# Density, mean nearest-neighbour distance and band gap: calculated values for crystals of three elements

For 14 crystals of three elements, the density, mean nearest-neighbour distance and band gap were calculated with PBE+U+D3(BJ) in the unnamed code. The results are listed in the table below. The mean atomic mass is not a calculated result. It follows directly from the chemical formula.

\begin{tabular}{lrrrr}
\hline
crystal & mean atomic mass (u) & density (g/cm³) & mean nearest-neighbour distance (Å) & band gap (eV) \\
\hline
Zn4Te3S (P-43m) & 84.5 & 5.4 & 2.484 & 1.171 \\
HfTiO4 (I4\_1md) & 48.4 & 6.9 & 1.982 & 2.635 \\
WMoS4 (P-6m2) & 68.0 & 6.5 & 2.403 & 0.741 \\
Cu3AgO2 (R-3m) & 55.1 & 6.4 & 1.914 & 0.238 \\
Cd2TeSe (P-4m2) & 107.8 & 5.7 & 2.704 & 0.489 \\
Zn4TeS3 (P-43m) & 60.7 & 4.7 & 2.392 & 1.406 \\
Hf3TiO8 (Immm) & 59.3 & 8.1 & 2.025 & 2.848 \\
Zr3TiO8 (Pmm2) & 37.5 & 5.7 & 2.008 & 3.100 \\
WMoSe4 (P-6m2) & 99.3 & 8.3 & 2.529 & 0.810 \\
Mg5ZnSe6 (P4/mmm) & 55.1 & 4.6 & 2.684 & 0.670 \\
Na3AgO2 (R-3m) & 34.8 & 3.0 & 2.087 & 1.364 \\
Zn2TeS (P-4m2) & 72.6 & 5.1 & 2.442 & 1.069 \\
HfTi3O8 (Immm) & 37.5 & 5.6 & 1.974 & 2.303 \\
WMoO4 (P-6m2) & 57.3 & 8.3 & 2.039 & 0.000 \\
\hline
\end{tabular}

The mean nearest-neighbour distance ranges from 1.914 Å for Cu3AgO2 to 2.704 Å for Cd2TeSe. With some exceptions, the crystals with larger mean nearest-neighbour distances are also those with higher mean atomic masses. The tendency does not hold for Na3AgO2 and Cu3AgO2. The mean nearest-neighbour distance of Na3AgO2, 2.087 Å, is larger than that of Cu3AgO2, 1.914 Å, but its mean atomic mass, 34.8 u, is lower than the 55.1 u of Cu3AgO2. A further case is given by Mg5ZnSe6, whose mean nearest-neighbour distance is 2.684 Å and thus larger than that of WMoS4 (2.403 Å). Its mean atomic mass, however, is lower: 55.1 u for Mg5ZnSe6 against 68.0 u for WMoS4. The members of the series WMoO4 2.039 Å, WMoS4 2.403 Å, WMoSe4 2.529 Å differ in a single element, taken from successive periods of one group. The mean nearest-neighbour distance grows from each member to the next.